Table of density of states near the Fermi level and mean nearest-neighbour distance for films that contain gallium

This table collects calculated density of states near the Fermi level and mean nearest-neighbour distance for 6 films that contain gallium, obtained with AM05 in SIESTA.

\begin{tabular}{lrrr}
\hline
crystal & film & DOS within 0.2 eV of the Fermi level (states/eV per atom) & mean nearest-neighbour distance (Å) \\
\hline
GaInP2(110) & 8 Å, Ga at the surface & 0.37 & 2.515 \\
Ga2Ni7S6(10-11) & 12 Å, Ga at the surface & 0.46 & 2.278 \\
Sr5Al3Ga5Sn2(11-20) & 11 Å, Sn at the surface & 0.63 & 2.829 \\
Sr5Al3Ga5Cd2(11-20) & 11 Å, Cd at the surface & 0.71 & 2.833 \\
Sr5Al3Ga5In2(11-20) & 11 Å, In at the surface & 0.81 & 2.839 \\
SrAlGa(11-20) & 11 Å, Al at the surface & 0.89 & 2.831 \\
\hline
\end{tabular}

Most crystals with a larger mean nearest-neighbour distance also show a higher density of states near the Fermi level, although the pattern is not strict. The tendency does not hold for GaInP2(110) and Ga2Ni7S6(10-11). With 2.515 Å against 2.278 Å, GaInP2(110) leads in mean nearest-neighbour distance, while its density of states near the Fermi level of 0.37 states/eV per atom is lower than the 0.46 states/eV per atom of Ga2Ni7S6(10-11).